Minimum optical phonon frequency, maximum zone-centre phonon frequency without LO shift and elastic constant C12 calculated for crystals that contain caesium

Using MACE 0.3.16 with MACE-MPA-0, we computed the minimum optical phonon frequency, maximum zone-centre phonon frequency without LO shift and elastic constant C12 of 11 crystals that contain caesium. The results are listed in the table.

| crystal | structure | min. optical phonon at Γ (cm⁻¹) | max. phonon at Γ, no LO shift (cm⁻¹) | C12 (GPa) |
|---|---|---|---|---|
| Cs2SiPbO4 | P-3m1 | -363.65 | 442 | 99.8 |
| CsLuBr2Cl2 | R3m | 26.99 | 235 | 68.2 |
| Cs2Zn3SN2 | P6/mmm | -142.16 | 716 | 57.5 |
| Cs2Mg3SeN2 | P6/mmm | -174.54 | 832 | 49.8 |
| CsAsO2 | P6_3/mmc | -240.68 | 345 | 49.2 |
| CsLaBi | I4/mmm | 38.18 | 102 | 12.3 |
| Cs2SnPbCl6 | P4/mmm | -84.67 | 253 | 9.2 |
| CsLiI2 | P-3m1 | 41.51 | 214 | 8.4 |
| CsNaI2 | P-3m1 | 42.25 | 131 | 7.4 |
| CsReS4 | I4_1/amd | -29.08 | 489 | 6.8 |
| CsKI2 | P-3m1 | 42.76 | 111 | 6.0 |

Of all the crystals in the table, Cs2SiPbO4 had the highest elastic constant C12 (99.8 GPa), and CsKI2 had the lowest elastic constant C12 (6.0 GPa). Crystals with a higher minimum optical phonon frequency tended to have a lower elastic constant C12. The trend was broken by CsLuBr2Cl2 and CsAsO2: although the minimum optical phonon frequency of CsLuBr2Cl2 (26.99 cm⁻¹) was higher than that of CsAsO2 (-240.68 cm⁻¹), its elastic constant C12 (68.2 GPa) was higher than that of CsAsO2 (49.2 GPa). In the series CsLiI2 8.4 GPa, CsNaI2 7.4 GPa, CsKI2 6.0 GPa, only one element changed, moving down a group of the periodic table, and the elastic constant C12 decreased at every step. The mean elastic constant C12 was 7.3 GPa for the 3 crystals that contain iodine and 44.1 GPa for the remaining ones.

In the table of phonon frequencies, a negative value stood for an imaginary frequency, which meant that the structure was not stable in this form.